## Calculation of density and volume per atom for crystals of two elements

The density and volume per atom of 19 crystals of two elements have been calculated with PBE, using VASP. The results are collected in the following table. The mean atomic mass in the table is not a result of the calculations but follows from the formula.

```
crystal            density (g/cm³)  mean atomic mass (u)  volume per atom (Å³)
CoC (rock salt)               7.37                  35.5                   8.0
NiO (CsCl type)               7.19                  37.3                   8.6
GaB8 (Cmmm)                   2.67                  17.4                  10.8
B6Se (R-3m)                   2.75                  20.5                  12.4
WSi2 (I4/mmm)                 9.71                  80.0                  13.7
LaO4 (R-3m)                   4.59                  40.6                  14.7
AlO (P-3m1)                   2.40                  21.5                  14.9
CuW3 (Cu3Au type)            16.86                 153.8                  15.1
SiO2 (I4_122)                 2.19                  20.0                  15.2
TbO (Cmcm)                    8.21                  87.5                  17.7
Bi3H8 (P4mm)                  5.28                  57.7                  18.2
Si4Sn (P-3m1)                 3.84                  46.2                  20.0
Be4Se3 (P-62m)                2.90                  39.0                  22.4
OsSe4 (P6/mmm)                7.47                 101.2                  22.5
AlAs4 (F-43m)                 4.59                  65.3                  23.6
LiSb7 (Fm-3m)                 6.70                 107.4                  26.6
K2H5 (P6mm)                   0.68                  11.9                  29.2
PbI3 (P6/mmm)                 5.61                 147.0                  43.5
RbTl (rock salt)              4.24                 144.9                  56.7
```

Crystals with a higher density tend to have a higher mean atomic mass as well. Against the trend, a higher density is found for CoC than for RbTl (7.37 g/cm³ and 4.24 g/cm³), whereas the mean atomic mass of CoC is lower: 35.5 u, compared with 144.9 u. The lower density of RbTl compared with CoC is accounted for by its volume per atom of 56.7 Å³, against 8.0 Å³. As density is mean atomic mass over volume per atom, this difference in volume more than offsets the heavier atoms of RbTl. For CoC and OsSe4, the densities of 7.37 g/cm³ and 7.47 g/cm³ are close, whereas the mean atomic masses, 35.5 u and 101.2 u, are not. For CuW3 a density of 16.86 g/cm³ was obtained, the highest in the set, and for K2H5 one of 0.68 g/cm³, the lowest. The volumes given by PBE usually exceed measured values slightly. As a result, the densities are slightly too low.